**Minimum direct gap and mean nearest-neighbour distance of crystals that contain silicon**

GPAW 26.7.0 calculations at the LDA level gave the minimum direct gap and mean nearest-neighbour distance of the 14 crystals that contain silicon listed here.

| crystal | structure | minimum direct gap (eV) | mean nearest-neighbour distance (Å) |
|---|---|---|---|
| HfNiSi | half-Heusler | 1.052 | 2.46 |
| NbCoSi | half-Heusler | 1.111 | 2.40 |
| Si7Sn | Pmm2 | 0.287 | 2.36 |
| Si2Ge | P-3m1 | 0.980 | 2.36 |
| MgCdSi2P4 | I-4 | 1.306 | 2.31 |
| HfSiO4 | Cmmm | 1.746 | 1.84 |
| ZrTiSi2O8 | Immm | 1.329 | 1.83 |
| YTaSiGeO8 | I-4m2 | 3.773 | 1.77 |
| ZrSiO4 | I4_1/amd | 5.120 | 1.71 |
| ScTaSi2O8 | I-4m2 | 4.054 | 1.70 |
| HfSi2O6 | C2 | 5.300 | 1.66 |
| SiGeO4 | I-4 | 4.810 | 1.65 |
| SiO2 | P4_12_12 | 5.537 | 1.62 |
| SiSnCO6 | P2 | 2.795 | 1.51 |

As a rule, a larger mean nearest-neighbour distance goes with a smaller minimum direct gap in this table. One exception: ZrSiO4 has a larger mean nearest-neighbour distance than SiSnCO6 (1.71 Å against 1.51 Å), while its minimum direct gap is larger (5.120 eV against 2.795 eV). Averaged over the 9 crystals that contain oxygen, the minimum direct gap is 3.829 eV. The remaining crystals average 0.947 eV.